### Summary of volume per atom and formation energy for crystals that contain germanium

The table below lists the volume per atom and formation energy of 8 crystals that contain germanium, as calculated with PBEsol in VASP.

```
crystal	structure	volume per atom (Å³)	formation energy (eV/atom)
SiGeO4	C2/c	15.174	-2.25
TiGeTe4O12	P-1	15.385	-1.55
BaAg2GeSe4	I222	25.865	-0.70
Ti2SiGe3	C222_1	15.067	-0.55
NiPdIr2Si2Ge2	Pm	14.401	-0.50
CdGeAs4O2	P-6m2	17.174	0.00
Si2GeSb4	P2_1/m	31.444	0.35
GeSn3C4	R3m	15.282	0.99
```

Within this set of crystals, the volume per atom shows no evident dependence on the formation energy.